The maximum zone-centre phonon frequency without LO shift and formation energy listed here for 10 crystals that contain aluminium are calculated values. We obtained them with MACE-MPA-0 in MACE 0.3.16. Keep in mind that the mean atomic mass is fixed by the formula alone and is not a calculated result.

```
crystal,"max. phonon at Γ, no LO shift (cm⁻¹)",mean atomic mass (u),formation energy (eV/atom)
Al4Pt (I4/m),309,61,-0.3587
YAl2GaO6 (R32),746,31,-2.8878
Al4Ge (R-3m),354,36,0.2967
LaY2Al3O9 (Cm),815,36,-3.2440
ScAl2InN4 (Pm),670,34,-1.0863
AlBiO3 (R3c),680,57,-2.2317
Cr4AlGaB4 (Cmmm),898,35,-0.3975
AlBiSe3 (R3c),239,95,-0.4992
Al2CuPt2 (P3m1),327,102,-0.6951
AlCuRh (P3m1),318,64,-0.2917
```

- As a rule, the mean atomic mass is lower where the maximum zone-centre phonon frequency without LO shift is higher. This is a tendency, not a strict law.
- LaY2Al3O9 and ScAl2InN4 are an example where the tendency fails: the maximum zone-centre phonon frequency without LO shift of LaY2Al3O9 is higher (815 cm⁻¹ against 670 cm⁻¹), and still its mean atomic mass, 36 u, is higher than the 34 u found for ScAl2InN4.
- Averaging the maximum zone-centre phonon frequency without LO shift over the 3 crystals that contain oxygen gives 747 cm⁻¹. The same average over the other crystals gives 445 cm⁻¹.